# Surface energy and mean nearest-neighbour distance calculated for films that contain platinum

The table below lists the surface energy and mean nearest-neighbour distance of 14 films that contain platinum, all calculated with PET-OMat-S in UPET.

| crystal | crystal structure | film | surface energy (J/m²) | mean nearest-neighbour distance (Å) |
|---|---|---|---|---|
| CePt(110) | Cmcm | 7.2 Å | 0.68 | 2.90 |
| SrIn2Pt(001) | Cmcm | 8.0 Å | 0.74 | 2.86 |
| Hf4CdPt(100) | C2/m | 11.3 Å | 2.09 | 2.82 |
| Pd2Pt(001) | I4/mmm | 11.9 Å | 1.58 | 2.77 |
| Sc4GaPt3(11-20) | R-3m | 6.9 Å | 1.09 | 2.75 |
| FePt(11-20) | R-3m | 8.1 Å | 2.11 | 2.64 |
| ZrPtSi(010) | Pnma | 3.9 Å | 2.09 | 2.59 |
| Ni4Pt3(100) | C2/m | 16.0 Å | 2.46 | 2.51 |
| NiPt(10-10) | R-3m | 4.7 Å | 1.93 | 2.49 |
| Ni3Pt(100) | C2/m | 4.2 Å | 1.83 | 2.47 |
| Al4Ni3Pt(100) | Cmmm | 5.8 Å | 1.96 | 2.45 |
| Ni5Pt(110) | Pmmm | 4.2 Å | 1.84 | 2.44 |
| PdPtSiGe(010) | P2_1/m | 3.6 Å | 0.88 | 2.43 |
| PtSi(010) | Pnma | 9.0 Å | 1.38 | 2.40 |

The smallest mean nearest-neighbour distance is found for PtSi(010) (2.40 Å), the largest mean nearest-neighbour distance for CePt(110) (2.90 Å). For these entries, knowing the mean nearest-neighbour distance does not allow the surface energy to be judged in any clear way.